Crystals that contain tin: longitudinal speed of sound, elastic constant C11, Poisson's ratio and elastic constant C44

For 13 crystals that contain tin I ran PET-MAD-S 1.6+D3(BJ) calculations in UPET 0.3.1 to get the longitudinal speed of sound, elastic constant C11, Poisson's ratio and elastic constant C44. The values are in the table.

| crystal | longitudinal speed of sound (km/s) | C11 (GPa) | Poisson's ratio | C44 (GPa) |
|---|---|---|---|---|
| CsSnCl3 (cubic perovskite) | 3.357 | 55 | 0.32 | 5.9 |
| Si3Sn3N8 (P-6) | 6.652 | 210 | 0.28 | 58.9 |
| SnSiO4 (P-42_1m) | 8.481 | 319 | 0.26 | 138.2 |
| SnC (zinc blende) | 6.079 | 206 | 0.24 | 120.4 |
| Ba2TiSnO6 (P4/mmm) | 6.855 | 309 | 0.23 | 113.9 |
| HfSnO4 (P-42_1m) | 6.630 | 277 | 0.29 | 105.5 |
| Ba2ZrSnO6 (P4/mmm) | 6.627 | 311 | 0.23 | 95.5 |
| CsRbSnF6 (P3m1) | 3.244 | 51 | 0.28 | 16.5 |
| TiSnO3 (P4mm) | 4.594 | 174 | 0.25 | 31.2 |
| SnO2 (Pa-3) | 7.144 | 375 | 0.28 | 125.9 |
| CsSnI3 (cubic perovskite) | 2.491 | 39 | 0.28 | 5.1 |
| CdAg2SnTe4 (I-42m) | 3.081 | 50 | 0.39 | 15.3 |
| Sn3N4 (Fd-3m) | 6.637 | 282 | 0.27 | 138.3 |

I get the lowest elastic constant C11 for CsSnI3 (39 GPa) and the highest elastic constant C11 for SnO2 (375 GPa). Where the longitudinal speed of sound is higher, the elastic constant C11 is usually higher too. The rule is not strict.

Si3Sn3N8 and Ba2ZrSnO6 do not fit the trend: longitudinal speed of sound 6.652 km/s against 6.627 km/s, yet elastic constant C11 210 GPa against 311 GPa, so the elastic constant C11 of Si3Sn3N8 is lower. I split the table: the 3 crystals that contain caesium average 48 GPa in elastic constant C11, the remaining ones 251 GPa.